Using Elk with PW91, we calculated the Fermi velocity and density of states near the Fermi level of 8 crystals that contain platinum. The results are tabulated here. Geometry relaxation had been carried out with PBEsol before these calculations. Mean atomic masses follow directly from the chemical formulae and were not computed.

```
crystal	mean Fermi velocity (×10⁵ m/s)	DOS within 0.2 eV of the Fermi level (states/eV per atom)	mean atomic mass (u)
Fe3Pt (Cu3Au type)	3.13	1.178	91
Ni3Pt (Cu3Au type)	2.56	1.616	93
Cu3Pt (Cu3Au type)	6.05	0.431	96
PtIrSiGe (P4mm)	5.28	0.380	122
LiPtRhBi (F-43m)	2.85	0.872	128
Ag3Pt (Cu3Au type)	8.69	0.326	130
PdPtSn2 (P-3m1)	8.94	0.408	135
HfPt (CsCl type)	6.20	0.796	187
```

With 1.616 states/eV per atom, the density of states near the Fermi level of Ni3Pt is the highest in the set. At the other end, Ag3Pt has 0.326 states/eV per atom. Crystals with a higher density of states near the Fermi level tend to have a lower Fermi velocity. Compared with PtIrSiGe, HfPt has a higher density of states near the Fermi level (0.796 states/eV per atom versus 0.380 states/eV per atom) and yet a higher Fermi velocity (6.20 ×10⁵ m/s versus 5.28 ×10⁵ m/s).